### Computed electron affinity, band gap and ionisation energy of films that contain cadmium

Each row is one of 11 films that contain cadmium, and the columns give the electron affinity, band gap and ionisation energy. The numbers are calculated, using PBE as implemented in SIESTA 5.4.2. Before any of this, the structures had already been relaxed with PBEsol.

<table>
<tr><th>crystal</th><th>crystal structure</th><th>film</th><th>electron affinity (eV)</th><th>band gap (eV)</th><th>ionisation energy (eV)</th></tr>
<tr><td>Na2CdSnS4(001)</td><td>I-42m</td><td>6.6 Å</td><td>5.660</td><td>0.675</td><td>6.33</td></tr>
<tr><td>MgZn2CdS4(11-20)</td><td>P3m1</td><td>9.8 Å</td><td>3.461</td><td>2.714</td><td>6.17</td></tr>
<tr><td>Zn3CdHgS5(11-20)</td><td>R3m</td><td>7.8 Å</td><td>3.861</td><td>2.132</td><td>5.99</td></tr>
<tr><td>MgCd3Te2S2(11-20)</td><td>R3m</td><td>10.8 Å</td><td>3.876</td><td>1.508</td><td>5.38</td></tr>
<tr><td>Cd5TeSe2S2(100)</td><td>I-4m2</td><td>6.5 Å</td><td>3.921</td><td>1.369</td><td>5.29</td></tr>
<tr><td>ZnCdTe2(11-20)</td><td>R3m</td><td>8.9 Å</td><td>3.266</td><td>1.915</td><td>5.18</td></tr>
<tr><td>CdGeAs2(110)</td><td>I-42d</td><td>6.3 Å</td><td>4.609</td><td>0.372</td><td>4.98</td></tr>
<tr><td>MnCdTe2(11-20)</td><td>P3m1</td><td>6.8 Å</td><td>4.379</td><td>0.445</td><td>4.82</td></tr>
<tr><td>Mn3Cd2Te5(11-20)</td><td>R3m</td><td>9.0 Å</td><td>4.437</td><td>0.151</td><td>4.59</td></tr>
<tr><td>RbCd4As3(11-20)</td><td>R-3m</td><td>8.9 Å</td><td>3.666</td><td>0.251</td><td>3.92</td></tr>
<tr><td>CsLaCdN2(100)</td><td>Cmc2_1</td><td>7.4 Å</td><td>1.540</td><td>0.383</td><td>1.92</td></tr>
</table>

The band gap spans from 0.151 eV for Mn3Cd2Te5(11-20) up to 2.714 eV for MgZn2CdS4(11-20). As a rough pattern, crystals with a larger band gap also tend to have a higher ionisation energy, though not every pair follows it. One pair that breaks the pattern is ZnCdTe2(11-20) and Na2CdSnS4(001). The band gap of ZnCdTe2(11-20) is 1.915 eV and that of Na2CdSnS4(001) is 0.675 eV, yet the ionisation energy of ZnCdTe2(11-20), 5.18 eV, is lower than the 6.33 eV of Na2CdSnS4(001). Group the crystals into those that contain zinc, 3 of them, and the others. The mean band gap is 2.254 eV for the first group and 0.644 eV for the second.